# Table of calculated minimum direct gap and density: crystals that contain oxygen

Calculations with r2SCAN in VASP were carried out for 9 crystals that contain oxygen. The resulting minimum direct gap and density are summarized in the table.

| crystal | minimum direct gap (eV) | density (g/cm³) |
|---|---|---|
| HfTi3O8 (C222) | 2.70 | 5.168 |
| RbO (P-62m) | 2.48 | 4.006 |
| Cd2SnO4 (spinel) | 0.76 | 6.912 |
| GeO2 (P6_3/mmc) | 3.65 | 2.788 |
| YZrNO2 (Pmma) | 1.50 | 5.385 |
| Ba3SrNi4O8 (Imm2) | 0.81 | 5.860 |
| K3TaO8 (I-42m) | 3.96 | 3.924 |
| SrMgHfTiO6 (F-43m) | 2.33 | 5.775 |
| Mg2ZnCdO4 (Pm) | 1.63 | 4.675 |

Across the table, a larger minimum direct gap mostly coincides with a lower density. The tendency does not hold for HfTi3O8 and RbO. With a minimum direct gap of 2.70 eV, HfTi3O8 exceeds RbO (2.48 eV), but its density, 5.168 g/cm³, is higher than that of RbO, 4.006 g/cm³. Values of the minimum direct gap range from 0.76 eV for Cd2SnO4 to 3.96 eV for K3TaO8.